This report covers 8 crystals that contain silicon. For each of them I calculated the minimum optical phonon frequency, elastic constant C44 and minimum direct gap with rVV10 in the unnamed plane-wave code, and the table gives the values.

\begin{tabular}{lrrr}
\hline
crystal & min. optical phonon at Γ (cm⁻¹) & C44 (GPa) & minimum direct gap (eV) \\
\hline
SiO2 (CdI2 type) & 524.8 & 6.81 & 5.844 \\
SiS2 (CdI2 type) & 221.8 & 9.61 & 1.892 \\
ScSiSe3 (R-3) & 73.8 & 9.10 & 1.307 \\
ScSiSe3 (P-31m) & 70.9 & 8.38 & 1.143 \\
SiSe2 (CdI2 type) & 121.3 & 9.31 & 0.993 \\
ScSiTe3 (P-31m) & 54.1 & 10.34 & 0.882 \\
SiBiTe3 (R-3) & 27.9 & 12.47 & 0.447 \\
SiSbTe3 (R-3) & 35.1 & 12.27 & 0.263 \\
\hline
\end{tabular}

Broadly, a crystal with a higher elastic constant C44 has a smaller minimum direct gap in these results. The trend fails for SiS2 and ScSiSe3 (P-31m). SiS2 leads in elastic constant C44, 9.61 GPa to 8.38 GPa, and yet its minimum direct gap of 1.892 eV is larger than the 1.143 eV of ScSiSe3 (P-31m). Replacing one element by the members below it in its group moves the elastic constant C44 up at some steps and down at others: SiO2 6.81 GPa, SiS2 9.61 GPa, SiSe2 9.31 GPa. For the 3 entries that contain tellurium, I get a mean elastic constant C44 of 11.69 GPa. The other crystals give a mean of 8.64 GPa. Of the crystals in the table, SiBiTe3 has the highest elastic constant C44 (12.47 GPa) and SiO2 the lowest elastic constant C44 (6.81 GPa).